For 7 crystals that contain lanthanum, the band gap and effective electron mass were calculated with PBEsol in VASP 6.6.1. The results are given below.

```
crystal            band gap (eV)  electron mass (mₑ)
LaGaO3 (R-3c)                3.7                0.50
LaNbPb2O6 (Fm-3m)            1.6                0.28
NaLaMg4Bi4 (P2/m)            0.5                0.17
La3In4BiO12 (Pm)             2.9                1.17
LaYAl2O6 (R3)                4.0                0.64
LaAuO2 (P6_3/mmc)            2.4                0.47
LaYAg2W4O16 (C2)             2.8                1.28
```

At 1.28 mₑ, the effective electron mass of LaYAg2W4O16 is the largest in the set. The effective electron mass of NaLaMg4Bi4, 0.17 mₑ, is the smallest. As a rule, the effective electron mass rises as the band gap rises, although individual crystals deviate. Compare LaGaO3 and LaYAg2W4O16: the band gap is 3.7 eV for LaGaO3 and 2.8 eV for LaYAg2W4O16, so LaGaO3 has the larger band gap. Its effective electron mass is nevertheless smaller, at 0.50 mₑ against 1.28 mₑ.